**Substitution energy, distance to the site's neighbours and change in volume per atom of point defects in crystals that contain antimony from calculation**

For 10 point defects in crystals that contain antimony I calculated the substitution energy, distance to the site's neighbours and change in volume per atom with SevenNet-0, running the calculations in SevenNet. The results are in the table that follows.

| crystal | crystal structure | defect | substitution energy (eV) | mean distance to neighbours (Å) | change in volume (%) |
|---|---|---|---|---|---|
| GaAlSb2 | Pm | Si-doped, cell of 24 atoms | 0.8 | 2.662 | -0.311 |
| AlGaInBSb4 | Cm | Si-doped, cell of 32 atoms | 0.8 | 2.706 | -0.293 |
| Na2BiSbO4 | C2 | Cl-doped, cell of 32 atoms | 0.7 | 2.768 | 10.919 |
| Li6BiSb | R-3m | Sn-doped, −0.5% biaxial strain in the (0001) plane, cell of 32 atoms | 0.6 | 2.839 | -0.529 |
| GaIn2Sb3 | Imm2 | Sn-doped, cell of 30 atoms | 0.3 | 2.914 | 1.802 |
| MgSb2O6 | P4_2/mnm | F-doped, cell of 36 atoms | -0.4 | 2.176 | 1.659 |
| Ga4In2Sb5P | Pm | Mg-doped, cell of 24 atoms | -0.4 | 2.778 | -0.809 |
| Al4SbP3 | Cm | S-doped, cell of 32 atoms | -0.5 | 2.373 | -0.243 |
| InSb | wurtzite | S-doped, cell of 36 atoms | -0.6 | 2.707 | -1.127 |
| AlBSb2 | R3m | Zn-doped, cell of 28 atoms | -1.3 | 2.684 | 4.123 |

I find the largest change in volume per atom for Cl-doped Na2BiSbO4, 10.919 %, and the smallest for S-doped InSb, -1.127 %. The change in volume per atom and the distance to the site's neighbours do not appear to be related in any clear way here. The defects are neutral, and their energies are for atoms exchanged with the pure elements.